# Maximum shift of a host atom and outward shift of the neighbours: results for point defects in crystals that contain tantalum

This table holds maximum shift of a host atom and outward shift of the neighbours for 13 point defects in crystals that contain tantalum. The calculations used MACE-MPA-0 as implemented in MACE 0.3.16.

```
crystal    crystal structure                                                                            defect  max. shift of a host atom (Å)  mean outward shift of neighbours (Å)
TaNbC2                 P-6m2                                                      Ta vacancy, cell of 35 atoms                            0.2                                  0.15
TaAl10Cu                 R-3                       Al vacancy (next to 10 Al, 1 Cu and 1 Ta), cell of 35 atoms                            0.2                                 -0.05
ScTaSi2O8              I-4m2                                         O vacancy (site 1 of 2), cell of 35 atoms                            0.2                                 -0.15
K2TaNbO6              P4/mmm                                                       K vacancy, cell of 29 atoms                            0.1                                  0.02
TaNb2C3                 P2/m                                         C vacancy (site 2 of 4), cell of 23 atoms                            0.1                                  0.07
TaVC2               I4_1/amd                                                Ta-on-V antisite, cell of 32 atoms                            0.1                                  0.04
KTaO3                 P4/mmm  O vacancy (site 1 of 2), −1% biaxial strain in the (001) plane, cell of 29 atoms                            0.1                                  0.06
YTaO4                   P2/c                                                       Y vacancy, cell of 23 atoms                            0.8                                  0.27
HfTaSi2               P4/mmm                                               Hf-on-Ta antisite, cell of 32 atoms                            0.0                                  0.04
Ta2NbN3                  P-6                                                      Nb vacancy, cell of 35 atoms                            0.1                                 -0.01
Ta5Si3                I4/mcm                                       Si vacancy (10-fold site), cell of 31 atoms                            0.0                                  0.00
Ta2W                  P4/mmm                                 W-on-Ta antisite (next to 8 Ta), cell of 24 atoms                            0.0                                 -0.02
TaP2                  I4/mmm                                                       P vacancy, cell of 26 atoms                            0.4                                 -0.01
```

Across the table, the outward shift of the neighbours ranges from -0.15 Å for the O vacancy in ScTaSi2O8 to 0.27 Å for the Y vacancy in YTaO4. The maximum shift of a host atom and the outward shift of the neighbours show no clear relation in this table. For the 3 crystals that contain silicon, the outward shift of the neighbours averages -0.04 Å. The remaining crystals average 0.05 Å.